**Worked example with crystals of space group C2: minimum direct gap and formation energy**

In this example, GPAW and PBEsol were used to calculate the minimum direct gap and formation energy for 12 crystals of space group C2, and the results are collected in the table below. The mean atomic mass in the table is not a calculated result. It follows directly from the chemical formula.

| crystal | minimum direct gap (eV) | mean atomic mass (u) | formation energy (eV/atom) |
|---|---|---|---|
| CaZrTa2O8 | 3.659 | 51.77 | -3.1222 |
| ZnIn2Te2Se2 | 0.594 | 101.17 | -0.4305 |
| Al3InCd2Se8 | 1.650 | 75.17 | -0.7107 |
| HfSn3Se2S6 | 0.245 | 73.74 | -0.6505 |
| Ta2Pb3O8 | 2.988 | 85.50 | -2.0078 |
| SiSnSe4 | 0.947 | 77.11 | -0.2462 |
| SnC3O8 | 2.963 | 23.56 | -1.1055 |
| Sc2Cu2SeS3 | 1.292 | 49.02 | -1.1226 |
| LuScSi2O7 | 4.806 | 35.28 | -3.2146 |
| MgAl2Se2S2 | 2.897 | 42.90 | -1.0673 |
| TiSiO4 | 3.964 | 23.32 | -2.8722 |
| Cu4SiCS6 | 0.795 | 40.55 | -0.1308 |

As a general pattern, the formation energy tends to be lower where the minimum direct gap is larger. Some crystals may not follow it. Not every pair follows it. Compare SiSnSe4 and HfSn3Se2S6: the minimum direct gap of SiSnSe4 is 0.947 eV, that of HfSn3Se2S6 is 0.245 eV, but for the formation energy we find -0.2462 eV/atom for SiSnSe4 and -0.6505 eV/atom for HfSn3Se2S6, so the formation energy of SiSnSe4 is higher. One caution: a calculation like this cannot show that all of these crystals can be made, and some of them exist only on paper.